Formation energy and mean nearest-neighbour distance of selected crystals that contain zirconium

Here are formation energy and mean nearest-neighbour distance of 8 crystals that contain zirconium. Every number comes from a PBE calculation in Quantum ESPRESSO.

| crystal | formation energy (eV/atom) | mean nearest-neighbour distance (Å) |
|---|---|---|
| ZrGe (Pnma) | −0.82 | 2.713 |
| Na2ZrWCl6 (P-3m1) | −1.15 | 2.618 |
| ZrTi3Si4 (Cc) | −0.79 | 2.502 |
| ZrNbSiC (R3m) | −0.59 | 2.362 |
| Sc5ZrN6 (C2/m) | −1.94 | 2.253 |
| Zr3Hf2O10 (R-3m) | −3.40 | 2.206 |
| ZrHfTi2N4 (R-3m) | −1.71 | 2.189 |
| ZrSi2O6 (C222) | −2.93 | 1.667 |

Sorting by formation energy roughly sorts by mean nearest-neighbour distance as well, with a higher formation energy usually meaning a larger mean nearest-neighbour distance. ZrNbSiC and ZrGe do not fit the tendency. The formation energy of ZrNbSiC is higher (−0.59 eV/atom against −0.82 eV/atom), while its mean nearest-neighbour distance is smaller (2.362 Å against 2.713 Å). The highest formation energy in the table belongs to ZrNbSiC (−0.59 eV/atom), the lowest to Zr3Hf2O10 (−3.40 eV/atom).